Results: volume per atom and elastic constant C12 of crystals that contain boron

For 11 crystals that contain boron, we calculated the volume per atom and elastic constant C12 with PET-OMAD-S in UPET 0.3.1, and the results are collected below.

| crystal | volume per atom (Å³) | C12 (GPa) |
|---|---|---|
| InBSb2 (P3m1) | 25.04 | 34.6 |
| In2B2Sb3P (P3m1) | 23.07 | 37.3 |
| In3B4Sb4As3 (R3m) | 21.80 | 41.8 |
| InBAsP (R3m) | 17.91 | 63.6 |
| Ti3Ta3Si2B (P-62m) | 14.80 | 123.0 |
| YIn2BN4 (I4/mmm) | 12.08 | 54.6 |
| YZr3B8 (P6/mmm) | 10.47 | 53.2 |
| Hf3AlB8 (P6/mmm) | 9.46 | 86.3 |
| Hf3TiB8 (P6/mmm) | 9.44 | 49.2 |
| In2B3N5 (R3m) | 9.35 | 196.6 |
| Mn2B (I4/mcm) | 8.50 | 192.9 |

On the whole, crystals with a higher elastic constant C12 have a smaller volume per atom, though the trend is not strict. This does not hold for Ti3Ta3Si2B and Hf3TiB8. The elastic constant C12 of Ti3Ta3Si2B is higher (123.0 GPa against 49.2 GPa), but its volume per atom of 14.80 Å³ is larger than the 9.44 Å³ of Hf3TiB8. Of all the entries, In2B3N5 comes out with the highest elastic constant C12 (196.6 GPa) and InBSb2 with the lowest elastic constant C12 (34.6 GPa).